# Crystals that contain indium: calculated minimum direct gap and Poisson's ratio

The table below lists the minimum direct gap and Poisson's ratio of 15 crystals that contain indium, all calculated with PBEsol in the unnamed plane-wave code.

```
crystal       structure  minimum direct gap (eV)  Poisson's ratio
In2SiF6           Fm-3m                    3.675           0.4197
AlInCdO4            R3m                    1.115           0.3891
GaInCu2O4          C2/m                    0.689           0.3545
AlGaIn2S6            R3                    1.141           0.3395
ScIn5N6            P3m1                    0.294           0.3318
MgGaInO4            R3m                    2.210           0.3299
ScInN2            P-3m1                    1.074           0.3260
Be2InCuS4         I-42m                    1.632           0.2962
Al2GaInSbAs3         Cm                    0.518           0.2705
Ga4In3P7            R3m                    0.757           0.2668
AlInBAs3             Cm                    0.449           0.2604
InTlTe2          I4/mcm                    0.394           0.2567
YSc2In2N5          C2/m                    1.451           0.2540
InSe               Pnnm                    1.015           0.2523
Sc2Al2InN5         C2/m                    1.962           0.2262
```

Of all the crystals in the table, In2SiF6 has the highest Poisson's ratio, 0.4197, and Sc2Al2InN5 the lowest, 0.2262. The Poisson's ratio does not follow the minimum direct gap in any obvious way here. Among the crystals, 3 contain oxygen. Their mean Poisson's ratio is 0.3578, against 0.2917 for the others.